## Point defects in crystals that contain oxygen: calculated maximum atomic spin moment and maximum gap near the Fermi level

For 8 point defects in crystals that contain oxygen, the maximum atomic spin moment and maximum gap near the Fermi level were computed with HSE06@PBE. The program used was GPAW 26.7.0. The table summarises the results. These calculations start from crystal structures that had been relaxed with r2SCAN.

```
crystal      crystal structure                        defect  max. spin moment of an atom (μB)  max. gap near the Fermi level (eV)
BaSnO3        cubic perovskite                        25% Au                             0.448                                 1.5
Na3SbO4                   P2/c                       12.5% N                             0.292                                 2.4
NaNO2                     Imm2   N vacancy, cell of 31 atoms                             0.313                                 2.8
ZrO2                  P4_2/nmc     N-doped, cell of 24 atoms                             0.231                                 3.0
Ta2O5                     C2/c  Ta vacancy, cell of 27 atoms                             0.277                                 3.0
Ba3SrMo4O16                 P1     F-doped, cell of 48 atoms                             0.695                                 3.4
HfGe3O8                   Cmmm                       6.25% N                             0.323                                 3.5
K2WO4                     C2/m    Nb-doped, cell of 28 atoms                             0.374                                 4.2
```

Among these crystals, the maximum gap near the Fermi level is largest for Nb-doped K2WO4 and smallest for BaSnO3 with 25% Au, with values of 4.2 eV and 1.5 eV respectively. For the crystals listed, maximum atomic spin moment and maximum gap near the Fermi level appear to be unrelated.